# A computational survey of defect formation energy, maximum shift of a host atom and outward shift of the neighbours in tungsten vacancies

For 10 tungsten vacancies, the defect formation energy, maximum shift of a host atom and outward shift of the neighbours were determined by calculation. The method was MACE-MPA-0+D3(BJ) and the code was MACE 0.3.16.

```json
[
  {"crystal": "WS2", "crystal structure": "P6_3/mmc", "defect": "W vacancy, cell of 23 atoms", "defect formation energy (eV)": 4.763, "max. shift of a host atom (Å)": 0.09, "mean outward shift of neighbours (Å)": -0.09},
  {"crystal": "WMoSe4", "crystal structure": "P-6m2", "defect": "W vacancy, cell of 23 atoms", "defect formation energy (eV)": 3.056, "max. shift of a host atom (Å)": 0.15, "mean outward shift of neighbours (Å)": -0.11},
  {"crystal": "W4SeS7", "crystal structure": "P3m1", "defect": "W vacancy (site 1 of 4), cell of 47 atoms", "defect formation energy (eV)": 4.605, "max. shift of a host atom (Å)": 0.12, "mean outward shift of neighbours (Å)": -0.08},
  {"crystal": "W2Se3S", "crystal structure": "P3m1", "defect": "W vacancy (next to 3 S and 3 Se), cell of 23 atoms", "defect formation energy (eV)": 3.597, "max. shift of a host atom (Å)": 0.13, "mean outward shift of neighbours (Å)": -0.09},
  {"crystal": "WMoTeSe3", "crystal structure": "Imm2", "defect": "W vacancy (next to 2 Se and 4 Te), cell of 23 atoms", "defect formation energy (eV)": 1.716, "max. shift of a host atom (Å)": 0.41, "mean outward shift of neighbours (Å)": -0.10},
  {"crystal": "WMoS4", "crystal structure": "R3m", "defect": "W vacancy, cell of 23 atoms", "defect formation energy (eV)": 4.803, "max. shift of a host atom (Å)": 0.09, "mean outward shift of neighbours (Å)": -0.08},
  {"crystal": "WMoTe2S2", "crystal structure": "P3m1", "defect": "W vacancy, cell of 23 atoms", "defect formation energy (eV)": 2.101, "max. shift of a host atom (Å)": 0.20, "mean outward shift of neighbours (Å)": -0.08},
  {"crystal": "WMoSe2S2", "crystal structure": "P-6m2", "defect": "W vacancy, cell of 23 atoms", "defect formation energy (eV)": 4.482, "max. shift of a host atom (Å)": 0.10, "mean outward shift of neighbours (Å)": -0.06},
  {"crystal": "W4TeSe7", "crystal structure": "P3m1", "defect": "W vacancy (site 2 of 4), cell of 35 atoms", "defect formation energy (eV)": 3.176, "max. shift of a host atom (Å)": 0.13, "mean outward shift of neighbours (Å)": -0.10},
  {"crystal": "W3MoS8", "crystal structure": "Pmm2", "defect": "W vacancy (site 3 of 3), cell of 23 atoms", "defect formation energy (eV)": 5.204, "max. shift of a host atom (Å)": 0.14, "mean outward shift of neighbours (Å)": -0.12}
]
```

Of the crystals considered, the W vacancy in W3MoS8 has the highest defect formation energy, at 5.204 eV, whereas the W vacancy in WMoTeSe3 has the lowest, at 1.716 eV. In broad terms, the maximum shift of a host atom tends to be smaller where the defect formation energy is higher.

Comparing the W vacancy in W3MoS8 with the W vacancy in WMoSe2S2 illustrates a departure from the trend. With a defect formation energy of 5.204 eV against 4.482 eV, the W vacancy in W3MoS8 might be expected to follow the pattern, yet its maximum shift of a host atom of 0.14 Å is larger than the 0.10 Å found for the W vacancy in WMoSe2S2. Among the 3 crystals that contain tellurium, the mean defect formation energy is 2.331 eV. The remaining crystals have a mean of 4.359 eV.